**Table: static permittivity, band gap and refractive index for crystals that contain aluminium**

We ran PBE calculations in VASP on 7 crystals that contain aluminium and collected their static permittivity, band gap and refractive index in the table below.

| crystal | static relative permittivity | band gap (eV) | long-wavelength refractive index |
|---|---|---|---|
| ZnAl4CdO8 (F-43m) | 9.8 | 3.1 | 1.897 |
| LaYAl2O6 (P-3m1) | 20.5 | 3.4 | 1.985 |
| Al5BN6 (R3) | 9.5 | 4.3 | 2.171 |
| GaAlN2 (Pm) | 9.7 | 2.7 | 2.271 |
| NbAlO4 (P-4m2) | 186.1 | 2.2 | 2.473 |
| Al4AsP3 (Cm) | 10.7 | 1.5 | 2.910 |
| Al4As3P (P-43m) | 11.3 | 1.4 | 3.027 |

Where the refractive index is higher, the band gap is usually smaller. For Al5BN6 and ZnAl4CdO8 the rule breaks down. The refractive index is 2.171 for Al5BN6 and 1.897 for ZnAl4CdO8, while the band gap is 4.3 eV for Al5BN6 and 3.1 eV for ZnAl4CdO8, so the band gap of Al5BN6 is larger.